The table lists work function and density of states near the Fermi level for 9 films with (001) faces that contain tungsten. All values were calculated at the PBE level with Quantum ESPRESSO 7.5. All calculations start from structures relaxed with PBEsol.

```
crystal           crystal structure                     film  work function (eV)  DOS within 0.2 eV of the Fermi level (states/eV per atom)
NbWMo2(001)                       –  10 Å, Nb at the surface                3.62                                                       0.67
TaW2(001)                      Fmmm                   20.2 Å                4.77                                                       0.55
WMo2(001)                      Fmmm                   20.0 Å                4.52                                                       0.72
WMo(001)                          –   10 Å, W at the surface                4.21                                                       0.71
ReW2(001)                      Fmmm                   19.9 Å                4.93                                                       0.84
TiW4(001)                      C2/m                    8.2 Å                4.09                                                       0.94
TiWSi(001)                        –    7 Å, W at the surface                4.89                                                       0.71
Pt2W5Si5Ge3(001)                  –  12 Å, Pt at the surface                5.00                                                       0.57
WSiGe(001)                        –  12 Å, Ge at the surface                4.34                                                       0.63
```

The table shows no clear link between work function and density of states near the Fermi level. The density of states near the Fermi level ranges from 0.55 states/eV per atom for TaW2(001) to 0.94 states/eV per atom for TiW4(001).